Below are 9 point defects in crystals that contain boron with their maximum gap near the Fermi level and defect formation energy, all computed with PBE using GPAW.

```
crystal     crystal structure                                                                    defect  max. gap near the Fermi level (eV)  defect formation energy (eV)
B4PN3                   P-43m                                               P vacancy, cell of 63 atoms                                 1.9                           3.4
InBO3                    R-3c                                               O vacancy, cell of 39 atoms                                 2.1                           5.3
Ga3BAs4                 P-43m                                          B interstitial, cell of 33 atoms                                 0.6                           2.4
BN                      I-4m2  B-on-N antisite, −2% biaxial strain in the (001) plane, cell of 32 atoms                                 2.2                          10.1
AlBP2                      Pm                          P-on-Al antisite (site 3 of 3), cell of 24 atoms                                 0.2                           2.0
BPO4                      I-4                                          B interstitial, cell of 31 atoms                                 2.6                           4.1
B5AsP2N2                   Cm                           P-on-B antisite (site 3 of 5), cell of 40 atoms                                 0.4                           1.9
BP                      I-4m2      B vacancy, +1.6% biaxial strain in the (001) plane, cell of 31 atoms                                 0.3                           3.0
Al3GaB2As6                 Cm                                 B vacancy (site 2 of 2), cell of 35 atoms                                 0.6                           1.1
```

In this table, a higher defect formation energy usually comes with a larger maximum gap near the Fermi level. An exception: the B vacancy in BP has a higher defect formation energy than the B vacancy in Al3GaB2As6 (3.0 eV against 1.1 eV), yet its maximum gap near the Fermi level is smaller (0.3 eV against 0.6 eV). The maximum gap near the Fermi level is largest for the B interstitial in BPO4 (2.6 eV) and smallest for the P-on-Al antisite in AlBP2 (0.2 eV).

Only neutral defects are considered, and the atoms removed or added are exchanged with the pure elements.